This memo covers 7 crystals that contain sulfur. For each one the table gives the net spin moment per atom and mean nearest-neighbour distance, calculated with PBEsol in GPAW.

```
crystal      structure  net moment per atom (μB)  mean nearest-neighbour distance (Å)
MnS2              Pnnm                      0.00                               2.2105
MnS             Cmc2_1                      0.00                               2.3169
CrS2             Fd-3m                      0.67                               2.3218
MnZnS2            P3m1                      1.25                               2.3396
MnIn2AgS4        I-42m                      0.52                               2.4071
LiCrS2            C2/m                      0.00                               2.4225
K2MnCdCu2S4      P-4m2                      0.50                               2.6287
```

K2MnCdCu2S4 has the largest mean nearest-neighbour distance in the table, at 2.6287 Å, and MnS2 the smallest mean nearest-neighbour distance, at 2.2105 Å. I see no clear relation between net spin moment per atom and mean nearest-neighbour distance in this table.